### Drude plasma energy, elastic constant C13 and c-axis phonon-limited resistivity at 300 K of crystals of space group P-6m2

For 18 crystals of space group P-6m2, the table gives the Drude plasma energy, elastic constant C13 and c-axis phonon-limited resistivity at 300 K as calculated with PBEsol in the unnamed plane-wave code.

| crystal | Drude plasma energy (eV) | C13 (GPa) | c-axis phonon-limited resistivity at 300 K (μΩ cm) |
|---|---|---|---|
| InAg2Au | 7.1 | 87 | 6.4 |
| W2SiGe | 3.7 | 197 | 8.7 |
| VWN2 | 5.4 | 189 | 11.1 |
| TiTaN2 | 4.5 | 162 | 13.0 |
| CuRu3 | 6.7 | 159 | 13.3 |
| NbVC2 | 5.4 | 154 | 13.6 |
| RuMoGe | 4.9 | 96 | 14.6 |
| NbMo2CN2 | 4.2 | 186 | 15.9 |
| InAu2Sn | 6.7 | 71 | 16.9 |
| VW2N3 | 5.9 | 229 | 19.9 |
| CuIr3 | 6.7 | 194 | 20.3 |
| TaW2N3 | 6.1 | 263 | 47.2 |
| TiTa2CN2 | 4.5 | 116 | 53.8 |
| TaMoC2 | 4.6 | 161 | 62.4 |
| In2Ni3Pd | 3.7 | 81 | 64.4 |
| Ta2NbCN2 | 4.0 | 137 | 66.4 |
| Nb2WCN2 | 2.6 | 161 | 174.0 |
| Ta2WCN2 | 2.3 | 168 | 395.1 |

Of all crystals in the table, TaW2N3 has the highest elastic constant C13 (263 GPa) and InAu2Sn the lowest (71 GPa). Across the table, elastic constant C13 and c-axis phonon-limited resistivity at 300 K vary without a clear pattern between them. The elastic constant C13 of TiTaN2 (162 GPa) is close to that of Nb2WCN2 (161 GPa), while their c-axis phonon-limited resistivities at 300 K differ clearly: 13.0 μΩ cm against 174.0 μΩ cm.